For 10 crystals of space group I4/mmm that contain silver, the c-axis phonon-limited resistivity at 300 K and mean nearest-neighbour distance were obtained from r2SCAN calculations carried out with the unnamed plane-wave code, and the results are collected in the following table.

```
crystal  c-axis phonon-limited resistivity at 300 K (μΩ cm)  mean nearest-neighbour distance (Å)
Zr2Ag                                                  21.4                                 3.02
Ag3Au                                                   2.4                                 2.90
Al3Ag                                                   6.3                                 2.86
Ti2Ag                                                  17.8                                 2.83
CuAg3                                                   2.2                                 2.82
AgPd3                                                  23.9                                 2.77
CuAg2                                                   2.5                                 2.70
AgRu3                                                  70.2                                 2.68
Cu3Ag                                                   2.1                                 2.64
Cu2Ag                                                   2.6                                 2.57
```

At the upper end of the range of mean nearest-neighbour distances stands Zr2Ag with 3.02 Å, and at the lower end Cu2Ag with 2.57 Å. Knowing the c-axis phonon-limited resistivity at 300 K of a crystal in the table gives little indication of its mean nearest-neighbour distance.